Calculations with r2SCAN in the unnamed code gave the mean nearest-neighbour distance and work function listed here for 13 films with (100) faces.

| crystal | crystal structure | film | mean nearest-neighbour distance (Å) | work function (eV) |
|---|---|---|---|---|
| NiSi(100) | Pnma | 7.8 Å | 2.26 | 4.9 |
| FeSe2(100) | Pnnm | 21.2 Å | 2.34 | 4.7 |
| CoGe(100) | C2/m | 11.4 Å | 2.34 | 4.5 |
| GaNiPdAs(100) | Pmn2_1 | 7.0 Å | 2.36 | 4.8 |
| CeCo2Si2(100) | I4/mmm | 5.8 Å | 2.37 | 4.0 |
| YCu2Si2(100) | I4/mmm | 7.9 Å | 2.46 | 4.2 |
| LaCu2Si2(100) | I4/mmm | 8.3 Å | 2.51 | 3.9 |
| AlCu(100) | C2/m | 11.3 Å | 2.55 | 4.7 |
| Ta4W(100) | I4/m | 10.9 Å | 2.73 | 4.0 |
| Sr2Ca2BiSbO(100) | I4mm | 7.1 Å | 2.74 | 3.3 |
| Ta8Pt(100) | I4/mmm | 19.2 Å | 2.80 | 4.0 |
| La5As4P(100) | Immm | 6.5 Å | 3.01 | 3.4 |
| Sr2As(100) | I4/mmm | 9.5 Å | 3.16 | 2.4 |

- Across the table, the mean nearest-neighbour distance tends to be smaller in crystals whose work function is larger.
- AlCu(100) and CeCo2Si2(100) go against this tendency. The work function of AlCu(100) is larger (4.7 eV against 4.0 eV), yet its mean nearest-neighbour distance is larger: 2.55 Å against 2.37 Å.
- The 3 crystals that contain arsenic have a mean work function of 3.5 eV, the others one of 4.2 eV.